Tabulated density and formation energy for crystals that contain zinc

Collected below are the density and formation energy of 12 crystals that contain zinc, obtained from PET-MAD-S 1.6+D3(BJ) calculations carried out with UPET.

\begin{tabular}{lrr}
\hline
crystal & density (g/cm³) & formation energy (eV/atom) \\
\hline
Zn2CdS3 (I-4m2) & 4.5 & -0.9782 \\
ZnS (P6\_3/mmc) & 3.7 & -0.7822 \\
ZnGeN2 (R-3m) & 7.4 & 0.0064 \\
CdZnS2 (R3m) & 4.6 & -0.9246 \\
ZnCd2Te3 (Imm2) & 5.8 & -0.5464 \\
MgZn2CdS4 (Pm) & 3.9 & -1.1627 \\
Zn2Cd4Te3S3 (C2) & 5.4 & -0.6861 \\
Zn2Cd3Se2S3 (R3m) & 5.0 & -0.8419 \\
ZnCdTe2 (P-4m2) & 5.8 & -0.5453 \\
ZnCdTe2 (I-42d) & 5.8 & -0.5525 \\
Zn3Cd2SeS4 (R3m) & 4.7 & -0.9100 \\
KZnP (P6\_3/mmc) & 3.2 & -0.6172 \\
\hline
\end{tabular}

Broadly speaking, formation energy and density move together: the crystals whose formation energy is higher mostly show a higher density. The tendency is not without exceptions. Thus KZnP has a higher formation energy than CdZnS2 (−0.6172 eV/atom against −0.9246 eV/atom), yet its density is lower: 3.2 g/cm³ compared with 4.6 g/cm³.

In the case of ZnS and Zn2CdS3, the trend fails as well. With −0.7822 eV/atom, the formation energy of ZnS is higher than that of Zn2CdS3 (−0.9782 eV/atom), whereas the density of ZnS, at 3.7 g/cm³, is lower than the 4.5 g/cm³ of Zn2CdS3. Averaged over the 4 crystals that contain tellurium, the density is 5.7 g/cm³, whereas the others average 4.6 g/cm³.